Below are 14 films with (10-10) faces. For each, surface energy, ionisation energy and minimum direct gap were computed with PBEsol in GPAW 26.7.0.

| crystal | crystal structure | film | surface energy (J/m²) | ionisation energy (eV) | minimum direct gap (eV) |
|---|---|---|---|---|---|
| LiBr(10-10) | wurtzite | 3.6 Å | 0.2 | 7.2 | 5.34 |
| CsRbCl2(10-10) | P-3m1 | 8.0 Å | 0.2 | 6.3 | 4.65 |
| BN(10-10) | wurtzite | 6.6 Å | 0.4 | 5.8 | 4.57 |
| BaCl2(10-10) | P-62m | 20.8 Å | 0.3 | 6.8 | 4.49 |
| MgTe(10-10) | P6_3mc | 3.9 Å | 0.3 | 5.8 | 2.85 |
| Mg3Zn2CdTe6(10-10) | P31m | 20.1 Å | 0.3 | 5.5 | 1.71 |
| MgZn5O6(10-10) | P31m | 14.6 Å | 1.1 | 6.3 | 1.37 |
| Pb6SeS5(10-10) | P-3m1 | 7.3 Å | 0.4 | 5.1 | 0.97 |
| ZnO(10-10) | wurtzite | 11.2 Å | 1.0 | 5.9 | 0.86 |
| KSnAs(10-10) | P6_3mc | 7.1 Å | 0.6 | 3.2 | 0.65 |
| CdS(10-10) | NiAs type | 13.2 Å | 0.6 | 5.8 | 0.61 |
| Al2Ga3InSb6(10-10) | P31m | 19.7 Å | 0.5 | 4.6 | 0.60 |
| AlIn5N6(10-10) | P31m | 15.6 Å | 1.5 | 5.4 | 0.52 |
| ZnTe(10-10) | P6_3mc | 12.4 Å | 0.6 | 4.4 | 0.47 |

Ionisation energy and minimum direct gap go together, as a rule. A higher ionisation energy mostly comes with a larger minimum direct gap. One exception is MgZn5O6(10-10). Its ionisation energy is higher than that of BN(10-10), 6.3 eV against 5.8 eV. Yet its minimum direct gap is smaller, 1.37 eV against 4.57 eV. A further exception: ZnO(10-10) has a higher ionisation energy than Mg3Zn2CdTe6(10-10) (5.9 eV vs. 5.5 eV), but its minimum direct gap is smaller (0.86 eV vs. 1.71 eV). The ionisation energy of LiBr(10-10) is the highest here, at 7.2 eV. That of KSnAs(10-10) is the lowest, at 3.2 eV. Compare MgTe(10-10) (ionisation energy 5.8 eV, minimum direct gap 2.85 eV) with ZnO(10-10) (ionisation energy 5.9 eV, minimum direct gap 0.86 eV). The ionisation energy is nearly equal, the minimum direct gap is not.